For each of 8 films that contain oxygen, the table shows the ionisation energy, surface energy and electron affinity. These figures were computed with r2SCAN, using VASP.

```
crystal      crystal structure    film  ionisation energy (eV)  surface energy (J/m²)  electron affinity (eV)
NaIO4(001)              I4_1/a  14.7 Å                   8.699                    0.3                     5.9
Cu2O(311)                Pn-3m   7.6 Å                   5.292                    1.3                     5.2
In2O3(0001)               R-3c   9.8 Å                   6.543                    1.4                     4.6
NaNO2(010)                Imm2  13.5 Å                   6.590                    0.4                     4.3
HfMoO5(010)                 Cm   3.8 Å                   7.059                    0.5                     4.2
CsReO4(001)           I4_1/amd   7.3 Å                   7.621                    0.1                     3.0
ThSiO4(100)           I4_1/amd  10.7 Å                   7.143                    0.9                     2.2
HfO2(100)                 C2/m  18.9 Å                   5.905                    1.9                     1.9
```

In most pairs of crystals, the one with the higher ionisation energy has the lower surface energy. Not every crystal fits. ThSiO4(100) has the higher ionisation energy (7.143 eV, against 6.590 eV for NaNO2(010)) but the higher surface energy (0.9 J/m², against 0.4 J/m²). The ionisation energy of In2O3(0001) is 6.543 eV, close to the 6.590 eV of NaNO2(010). The surface energy, however, is 1.4 J/m² for In2O3(0001) and 0.4 J/m² for NaNO2(010). Among these crystals, HfO2(100) has the highest surface energy (1.9 J/m²) and CsReO4(001) the lowest surface energy (0.1 J/m²).